The longitudinal speed of sound, Debye temperature and Young's modulus shown here for 6 crystals of three elements were obtained by calculation, with PET-OMAD-S as the method and UPET as the program.

| crystal | structure | longitudinal speed of sound (km/s) | elastic Debye temperature (K) | Young's modulus (GPa) |
|---|---|---|---|---|
| ZrTa6C7 | Immm | 6.109 | 505 | 396.80 |
| Ba4BiSb | P4/mmm | 2.685 | 147 | 34.77 |
| In3AsP2 | Cmc2_1 | 4.396 | 263 | 72.68 |
| Zn5Hg3S8 | Pm | 4.175 | 248 | 65.53 |
| SrPb3Te4 | Pm-3m | 2.851 | 163 | 47.79 |
| HfNiSi | half-Heusler | 5.351 | 395 | 212.20 |

The highest Young's modulus in the table belongs to ZrTa6C7, at 396.80 GPa, and the lowest to Ba4BiSb, at 34.77 GPa. Every crystal here holds the same place in the ranking by longitudinal speed of sound as in the ranking by Young's modulus.